The table lists the density and c-axis phonon-limited resistivity at 300 K of 12 crystals of space group P4/mmm, calculated with r2SCAN in the unnamed code.

```
crystal    density (g/cm³)  c-axis phonon-limited resistivity at 300 K (μΩ cm)
Hf2CN                13.21                                               11.45
Al2Ru                 5.15                                               12.99
TiAl5Co               3.81                                               13.89
NiAuSn4               8.91                                               14.77
BaNaNb2O6             5.61                                               15.87
Ta5Mo3               14.59                                               17.55
TiAl5Rh               4.24                                               17.83
TiAl5Ir               5.51                                               21.36
Hf3TiN4              11.88                                               27.64
TiRu2Ge               9.59                                               73.73
Ti2AlRu               6.14                                               76.76
Zr2TiIn               6.70                                               78.82
```

Hf2CN marks the lower end of the c-axis phonon-limited resistivity at 300 K values with 11.45 μΩ cm, and Zr2TiIn the upper end with 78.82 μΩ cm. We find no clear link between the density and the c-axis phonon-limited resistivity at 300 K in this set. The 3 crystals that contain ruthenium have a mean c-axis phonon-limited resistivity at 300 K of 54.49 μΩ cm, the others a mean of 24.35 μΩ cm.